## Table of change in volume per atom, distance to the site's neighbours and maximum gap near the Fermi level for point defects in crystals that contain iodine

Each row is one of 10 point defects in crystals that contain iodine. The columns hold the change in volume per atom, distance to the site's neighbours and maximum gap near the Fermi level. We calculated them in GPAW 26.7.0 with PBE+D3(BJ).

```
crystal    crystal structure                      defect  change in volume (%)  mean distance to neighbours (Å)  max. gap near the Fermi level (eV)
Sb2SeSI2              Pmc2_1  Bi-doped, cell of 24 atoms                 1.694                             3.01                                0.53
GaCuI4                  C2/m                      25% Si                 0.727                             2.88                                1.22
Sb4Se3SI4                 Pm  Cl-doped, cell of 24 atoms                 0.164                             2.87                                1.27
BiSI                    Pnma   P-doped, cell of 24 atoms                 0.095                             2.71                                1.19
BiSeI                   Pnma                      25% As                -0.109                             2.81                                0.75
SbSeI                   Pnma                      25% Mg                -0.137                             2.76                                1.28
CdHgI4                 P-4m2  Te-doped, cell of 24 atoms                -1.145                             2.77                                0.82
TiPI                    P3m1  Si-doped, cell of 27 atoms                -1.264                             2.53                                0.52
ZrTiI2N2                Pmm2  Se-doped, cell of 24 atoms                -1.314                             2.72                                0.46
BeI2                    Ibam  Li-doped, cell of 30 atoms                -1.462                             2.66                                3.71
```

Compare the change in volume per atom with the distance to the site's neighbours. On the whole, a larger change in volume per atom comes with a larger distance to the site's neighbours. Take P-doped BiSI and Te-doped CdHgI4. The change in volume per atom of P-doped BiSI is larger, 0.095 % against -1.145 %. But its distance to the site's neighbours is smaller, 2.71 Å against 2.77 Å.

Of all crystals here, Bi-doped Sb2SeSI2 has the largest distance to the site's neighbours: 3.01 Å. Si-doped TiPI has the smallest distance to the site's neighbours: 2.53 Å. The mean distance to the site's neighbours is 2.88 Å for the 3 crystals that contain antimony. It is 2.73 Å for all the others.